We calculated the volume per atom, density and formation energy of 13 crystals of space group P3m1 with PBE as implemented in VASP, and the values are collected in the table. The mean atomic mass column was determined from the composition alone and did not depend on the calculations.

```
crystal,mean atomic mass (u),volume per atom (Å³),density (g/cm³),formation energy (eV/atom)
HfTi2CN2,52.4,10.569,8.2,-1.4663
Al5In2BN8,30.5,11.346,4.5,-0.7608
GaAuO2,74.7,13.923,8.9,-0.6820
TaMo7N8,60.3,10.229,9.8,-0.4976
CaZrSeC,55.6,26.503,3.5,-0.4856
In2AsP,83.9,27.997,5.0,-0.2233
AuSn2SbSe5,105.7,26.228,6.7,-0.2156
CuAuCl2,82.9,22.259,6.2,-0.1537
InCuAu2Sn,138.2,20.694,11.1,-0.0787
Al3Sb3As5P,71.0,28.870,4.1,-0.0591
AlSb2As3,82.5,32.234,4.3,-0.0171
Si5Ge6Pb,65.3,23.559,4.6,0.1184
HgSiN2,64.2,12.742,8.4,0.2863
```

On the whole, the volume per atom and the density moved in opposite directions: crystals whose volume per atom was larger mostly had a lower density. The trend was broken by AuSn2SbSe5 and Al5In2BN8: although the volume per atom was larger for AuSn2SbSe5 (26.228 Å³) than for Al5In2BN8 (11.346 Å³), the density of AuSn2SbSe5 was higher, at 6.7 g/cm³ against 4.5 g/cm³. Despite taking up more volume per atom, AuSn2SbSe5 is denser than Al5In2BN8. Its atoms weigh 105.7 u on average, compared with 30.5 u for Al5In2BN8, and this accounts for the difference. InCuAu2Sn and HfTi2CN2 were also an exception: InCuAu2Sn had the larger volume per atom (20.694 Å³ against 10.569 Å³), yet its density was higher than that of HfTi2CN2 (11.1 g/cm³ against 8.2 g/cm³). Because density is mean atomic mass over volume per atom, the heavier atoms of InCuAu2Sn (138.2 u on average, against 52.4 u for HfTi2CN2) make it denser than HfTi2CN2 despite its larger volume per atom. Although the volume per atom of CaZrSeC (26.503 Å³) was close to that of AuSn2SbSe5 (26.228 Å³), the density differed markedly, at 3.5 g/cm³ against 6.7 g/cm³.